# A table of mean nearest-neighbour distance, minimum optical phonon frequency and maximum zone-centre phonon frequency without LO shift for crystals that contain lithium

The table below lists the mean nearest-neighbour distance, minimum optical phonon frequency and maximum zone-centre phonon frequency without LO shift of 10 crystals that contain lithium, all calculated with LDA in SIESTA.

```
crystal       structure  mean nearest-neighbour distance (Å)  min. optical phonon at Γ (cm⁻¹)  max. phonon at Γ, no LO shift (cm⁻¹)
LiAu2N           P4/mmm                                2.009                           -38.67                                740.94
LiScBi2O7            C2                                2.009                            42.76                                617.25
LiTaO2         P6_3/mmc                                2.085                            58.63                                706.60
Li2InPb         Heusler                                2.930                            74.84                                296.63
LiYTe2             R-3m                                2.977                            97.77                                238.17
LiGa3        Cu3Au type                                2.798                            98.00                                328.36
NaLiSe           P4/nmm                                2.690                           107.22                                395.58
Li2MgPb         Heusler                                2.885                           141.06                                342.56
LiAl2Pt         Heusler                                2.599                           198.34                                443.73
LiAlSi     half-Heusler                                2.541                           366.30                                383.16
```

One trend stands out: when the mean nearest-neighbour distance is larger, the maximum zone-centre phonon frequency without LO shift is in most cases lower. Not every pair follows it. Compare LiTaO2 and LiScBi2O7: the mean nearest-neighbour distance of LiTaO2 is 2.085 Å, that of LiScBi2O7 is 2.009 Å, but for the maximum zone-centre phonon frequency without LO shift we find 706.60 cm⁻¹ for LiTaO2 and 617.25 cm⁻¹ for LiScBi2O7, so the maximum zone-centre phonon frequency without LO shift of LiTaO2 is higher.

Some phonon frequencies in a table like this one can be negative. By convention these stand for imaginary frequencies, which show that the structure is not stable in this form.